### Crystals of space group Pmm2: densities of states near the Fermi level

Below are densities of states near the Fermi level of 10 crystals of space group Pmm2, calculated with RPBE using GPAW. All structures had been relaxed with PBEsol before these runs. The mean atomic mass is not a computed result, it follows from the formula.

| crystal | DOS within 0.2 eV of the Fermi level (states/eV per atom) | mean atomic mass (u) |
|---|---|---|
| Al5CoNi2Ru | 0.712 | 45.81 |
| Al5Ni2AgRu | 0.643 | 51.25 |
| CuIrW2 | 0.639 | 155.86 |
| TiTaSi2 | 0.548 | 71.25 |
| NiCu3 | 0.538 | 62.33 |
| ZrNb3Si4 | 0.490 | 60.29 |
| TiTaSiGe | 0.488 | 82.38 |
| PtIrW2 | 0.478 | 188.75 |
| ZrTi3Si4 | 0.470 | 43.40 |
| SnGeSiC | 0.277 | 57.86 |

Al5CoNi2Ru has the highest density of states near the Fermi level (0.712 states/eV per atom), SnGeSiC the lowest (0.277 states/eV per atom). I see no consistent link between the mean atomic mass and the density of states near the Fermi level in these data. The density of states near the Fermi level averages 0.455 states/eV per atom over the 5 crystals that contain silicon and 0.602 states/eV per atom over the rest.